The minimum direct gap, electron affinity and ionisation energy below were calculated for 9 films that contain phosphorus with r2SCAN, using GPAW 26.7.0. Structures were relaxed beforehand with PBEsol.

```
crystal,crystal structure,film,minimum direct gap (eV),electron affinity (eV),ionisation energy (eV)
Ga3AsP2(11-20),P3m1,7.8 Å,1.815,4.1,5.488
Al2GaInP4(010),Cm,9.8 Å,1.590,4.4,5.756
Al2AsP(11-20),R3m,11.8 Å,1.794,4.4,5.786
GaIn2P3(100),I-4m2,6.1 Å,1.103,4.7,5.368
Ga2InP3(010),Imm2,11.8 Å,1.893,4.4,5.553
Ga4InAs2P3(010),Cm,5.9 Å,1.029,4.8,5.404
BP(110),zinc blende,14.4 Å,1.645,5.1,5.689
GaInP2(11-20),R3m,6.0 Å,0.919,4.8,5.510
ZnGaPS(11-20),R3m,7.6 Å,2.720,3.7,5.992
```

- The electron affinity is largest for BP(110), at 5.1 eV, and smallest for ZnGaPS(11-20), at 3.7 eV.
- By and large, the crystals with the larger minimum direct gap are those with the smaller electron affinity.
- BP(110) and GaIn2P3(100) break the pattern. The minimum direct gap of BP(110) is larger (1.645 eV against 1.103 eV), but its electron affinity is larger (5.1 eV against 4.7 eV).